This table covers 12 point defects in crystals that contain lead. It shows outward shift of the neighbours, defect formation energy and maximum shift of a host atom. Each value is a SevenNet-l3i5 result from SevenNet.

| crystal | crystal structure | defect | mean outward shift of neighbours (Å) | defect formation energy (eV) | max. shift of a host atom (Å) |
|---|---|---|---|---|---|
| Ge7Pb | P3m1 | Ge vacancy (site 4 of 7), cell of 31 atoms | −0.613 | 0.0 | 2.145 |
| Sr2PbO4 | Pbam | O vacancy (next to 1 Pb), cell of 27 atoms | −0.110 | 3.1 | 0.185 |
| TiSnPb2O6 | R3m | Sn-on-Pb antisite (site 1 of 2), cell of 30 atoms | −0.049 | 0.4 | 0.065 |
| PbS | rock salt | S-on-Pb antisite, cell of 32 atoms | 0.052 | 1.3 | 0.185 |
| Ru4Pb4O13 | F-43m | O vacancy (site 1 of 3), cell of 41 atoms | 0.097 | 3.0 | 0.124 |
| PbTe | rock salt | Te vacancy, cell of 31 atoms | 0.099 | 1.5 | 0.100 |
| Pb2SeS | R-3m | Pb-on-Se antisite, cell of 52 atoms | 0.126 | 2.3 | 0.131 |
| PbTiO3 | P4mm | Pb vacancy, +0.5% biaxial strain in the (001) plane, cell of 29 atoms | 0.141 | 3.8 | 0.311 |
| RhPb2 | I4/mcm | Pb-on-Rh antisite, cell of 24 atoms | 0.147 | 1.4 | 0.195 |
| HfTiPb2O6 | P4mm | O vacancy (next to 2 Hf), cell of 29 atoms | 0.215 | 5.4 | 0.562 |
| PbClF | P4/nmm | Pb vacancy, cell of 23 atoms | 0.269 | 5.2 | 0.272 |
| SiPbC2 | P3m1 | Si vacancy (site 2 of 3), cell of 35 atoms | 0.445 | 6.3 | 0.571 |

There is a tendency here. Crystals with a larger outward shift of the neighbours mostly show a higher defect formation energy too. Take the Pb-on-Rh antisite in RhPb2 and the O vacancy in Sr2PbO4. The Pb-on-Rh antisite in RhPb2 has the larger outward shift of the neighbours, 0.147 Å against −0.110 Å. But its defect formation energy is lower, 1.4 eV against 3.1 eV. At the top of the range is the Si vacancy in SiPbC2, with the largest outward shift of the neighbours: 0.445 Å. At the bottom is the Ge vacancy in Ge7Pb, with −0.613 Å.